For 10 point defects in crystals that contain scandium, the distance to the site's neighbours, change in volume per atom and density of states near the Fermi level were calculated in GPAW 26.7.0 with r2SCAN, and the table collects the results.

```json
[
  {"crystal": "ScN", "crystal structure": "rock salt", "defect": "12.5% Hf", "mean distance to neighbours (Å)": 2.2268, "change in volume (%)": 0.03, "DOS within 0.4 eV of the Fermi level (states/eV per atom)": 0.10},
  {"crystal": "YSc3B8", "crystal structure": "P6/mmm", "defect": "S-doped, cell of 24 atoms", "mean distance to neighbours (Å)": 1.9726, "change in volume (%)": 1.85, "DOS within 0.4 eV of the Fermi level (states/eV per atom)": 0.26},
  {"crystal": "ScTaC2", "crystal structure": "Pmmn", "defect": "25% B", "mean distance to neighbours (Å)": 2.3210, "change in volume (%)": 2.85, "DOS within 0.4 eV of the Fermi level (states/eV per atom)": 0.26},
  {"crystal": "ScAuSi", "crystal structure": "P-6m2", "defect": "25% Ti", "mean distance to neighbours (Å)": 2.9568, "change in volume (%)": -2.62, "DOS within 0.4 eV of the Fermi level (states/eV per atom)": 0.30},
  {"crystal": "Sc3Ir2RuP3", "crystal structure": "Amm2", "defect": "16.7% As", "mean distance to neighbours (Å)": 2.6161, "change in volume (%)": 1.53, "DOS within 0.4 eV of the Fermi level (states/eV per atom)": 0.42},
  {"crystal": "ScSn3", "crystal structure": "P6_3/mmc", "defect": "25% Lu", "mean distance to neighbours (Å)": 3.2836, "change in volume (%)": 0.73, "DOS within 0.4 eV of the Fermi level (states/eV per atom)": 0.52},
  {"crystal": "ScS", "crystal structure": "Immm", "defect": "25% Zr, −0.75% biaxial strain in the (110) plane", "mean distance to neighbours (Å)": 2.5998, "change in volume (%)": 0.25, "DOS within 0.4 eV of the Fermi level (states/eV per atom)": 0.53},
  {"crystal": "ScRu", "crystal structure": "CsCl type", "defect": "25% Zr", "mean distance to neighbours (Å)": 2.7804, "change in volume (%)": 1.22, "DOS within 0.4 eV of the Fermi level (states/eV per atom)": 0.62},
  {"crystal": "ScTe", "crystal structure": "P6_3/mmc", "defect": "25% Zr", "mean distance to neighbours (Å)": 2.9433, "change in volume (%)": -0.38, "DOS within 0.4 eV of the Fermi level (states/eV per atom)": 0.68},
  {"crystal": "ScOs2", "crystal structure": "P6_3/mmc", "defect": "25% Zr", "mean distance to neighbours (Å)": 3.0790, "change in volume (%)": 0.34, "DOS within 0.4 eV of the Fermi level (states/eV per atom)": 0.85}
]
```

For distance to the site's neighbours, the extremes were ScSn3 with 25% Lu at 3.2836 Å and S-doped YSc3B8 at 1.9726 Å. Crystals with a higher density of states near the Fermi level mostly had a larger distance to the site's neighbours as well. One exception was ScS with 25% Zr: its density of states near the Fermi level was higher than that of ScAuSi with 25% Ti (0.53 states/eV per atom against 0.30 states/eV per atom), yet its distance to the site's neighbours was smaller (2.5998 Å against 2.9568 Å). Although ScSn3 with 25% Lu and ScS with 25% Zr were nearly equal in density of states near the Fermi level (0.52 states/eV per atom, 0.53 states/eV per atom), the distance to the site's neighbours was 3.2836 Å for ScSn3 with 25% Lu and 2.5998 Å for ScS with 25% Zr.